## Computed basal-plane lattice thermal conductivity at 300 K and mean nearest-neighbour distance for crystals of three elements

Calculations with PET-OMAD-S+D3(BJ) in UPET yield the basal-plane lattice thermal conductivity at 300 K and mean nearest-neighbour distance of the 20 crystals of three elements in the table.

```
crystal,structure,basal-plane lattice thermal conductivity at 300 K (W/(m K)),mean nearest-neighbour distance (Å)
BaMg2Sb2,P-3m1,6,2.9591
BaClF,P4/nmm,4,2.7819
Na2BrCl,P4/nmm,4,2.7624
ZnCd2Te3,I-4m2,5,2.6941
SrClF,P4/nmm,4,2.6355
CaClF,P4/nmm,5,2.5094
MgZnSe2,P6_3mc,9,2.4466
HgAl2Se4,I-4,2,2.4222
ZnCd2S3,I-4m2,11,2.4060
Al2BAs3,I-4m2,47,2.2795
LuInN2,I4_1/amd,6,2.2778
Be2TeSe,P-4m2,72,2.2713
ScInN2,I4_1/amd,11,2.2098
AlIn2N3,P-3m1,10,2.1825
Be2SeS,I-42d,67,2.1109
Na2HgO2,I4/mmm,7,2.0998
MgZnO2,P6_3mc,42,1.9597
LiCoO2,R-3m,47,1.9369
Al2InN3,P3m1,105,1.9134
YCuO2,R-3m,13,1.9086
```

No crystal in the table exceeds the basal-plane lattice thermal conductivity at 300 K of Al2InN3 (105 W/(m K)), and none falls below that of HgAl2Se4 (2 W/(m K)). As a tendency, crystals whose mean nearest-neighbour distance is larger have a lower basal-plane lattice thermal conductivity at 300 K.

A counterexample is BaMg2Sb2, whose mean nearest-neighbour distance of 2.9591 Å is larger than the 2.4222 Å of HgAl2Se4, while its basal-plane lattice thermal conductivity at 300 K, 6 W/(m K), is higher than the 2 W/(m K) found for HgAl2Se4. Also contrary to the tendency, Al2BAs3 has a larger mean nearest-neighbour distance than Na2HgO2, 2.2795 Å compared with 2.0998 Å, while its basal-plane lattice thermal conductivity at 300 K, at 47 W/(m K), is higher than the 7 W/(m K) found for Na2HgO2. Although the mean nearest-neighbour distance of LuInN2 (2.2778 Å) is close to that of Be2TeSe (2.2713 Å), their basal-plane lattice thermal conductivity at 300 K differs clearly: 6 W/(m K) against 72 W/(m K).